## Films that contain oxygen compared by ionisation energy, electron affinity and band gap

The following table gives calculated values of ionisation energy, electron affinity and band gap for 9 films that contain oxygen. All values were obtained with PBE0@PBE in GPAW 26.7.0. Relaxation of the crystal structures was carried out in advance with PBE.

```
crystal,crystal structure,film,ionisation energy (eV),electron affinity (eV),band gap (eV)
La2SO2(11-20),P-3m1,10.2 Å,5.26,0.9,4.392
MgCd2O3(10-10),P-3m1,5.6 Å,7.13,4.6,2.552
NbSi2BiO8(100),I-4m2,3.4 Å,7.84,4.0,3.801
Ga2O3(0001),R-3c,4.5 Å,7.89,3.2,4.678
Li2CO3(001),C2/c,8.7 Å,7.89,0.5,7.438
HfSnO4(001),P2_1/c,5.4 Å,8.57,3.8,4.788
Li2NbBiO6(11-20),R-3,7.9 Å,8.76,5.7,3.091
ZnP2O6(001),C2/c,9.5 Å,9.05,3.9,5.174
NbAlO4(100),C2/m,17.5 Å,9.28,3.4,5.895
```

A larger electron affinity is, for the most part, accompanied by a smaller band gap. ZnP2O6(001) departs from this tendency. Its electron affinity is larger than that of La2SO2(11-20) (3.9 eV against 0.9 eV), yet its band gap is larger (5.174 eV against 4.392 eV). Within this set, the largest band gap belongs to Li2CO3(001) (7.438 eV), while the smallest band gap is found for MgCd2O3(10-10) (2.552 eV).